**A table of maximum gap near the Fermi level, outward shift of the neighbours, maximum shift of a host atom and defect formation energy for point defects in crystals that contain silicon**

I ran PBEsol calculations in GPAW 26.7.0 for 6 point defects in crystals that contain silicon, and the table below gives the maximum gap near the Fermi level, outward shift of the neighbours, maximum shift of a host atom and defect formation energy that came out of them.

```
crystal    crystal structure                                            defect  max. gap near the Fermi level (eV)  mean outward shift of neighbours (Å)  max. shift of a host atom (Å)  defect formation energy (eV)
Na2Si2Se5               Cmcm        Si vacancy (site 2 of 2), cell of 35 atoms                                0.47                                  -0.4                            1.5                           3.6
Si5SnC6                   Pm        Si vacancy (site 3 of 5), cell of 23 atoms                                0.39                                   0.3                            0.8                           6.6
TiSiC2                  P3m1                C-on-Si antisite, cell of 36 atoms                                0.85                                  -0.2                            0.3                           4.6
SiC                   P6_3mc  C-on-Si antisite (site 1 of 3), cell of 48 atoms                                1.38                                  -0.2                            0.2                           3.3
Si2GeSnC4                 Pm               Ge-on-Sn antisite, cell of 32 atoms                                1.05                                  -0.1                            0.1                          -1.4
SiGe                   P-6m2               Ge-on-Si antisite, cell of 36 atoms                                0.25                                   0.0                            0.0                          -0.1
```

The maximum shift of a host atom follows the defect formation energy fairly well, in the sense that crystals whose defect formation energy is higher mostly have a larger maximum shift of a host atom too. The Si vacancy in Si5SnC6 and the Si vacancy in Na2Si2Se5 go against the trend. With a defect formation energy of 6.6 eV, the Si vacancy in Si5SnC6 lies above the Si vacancy in Na2Si2Se5 at 3.6 eV, while its maximum shift of a host atom is smaller, at 0.8 Å against 1.5 Å. No crystal in the table has a defect formation energy above that of the Si vacancy in Si5SnC6, which is 6.6 eV, or below that of the Ge-on-Sn antisite in Si2GeSnC4, which is -1.4 eV. The defects considered are neutral, and the energies are for exchanging atoms with the pure elements.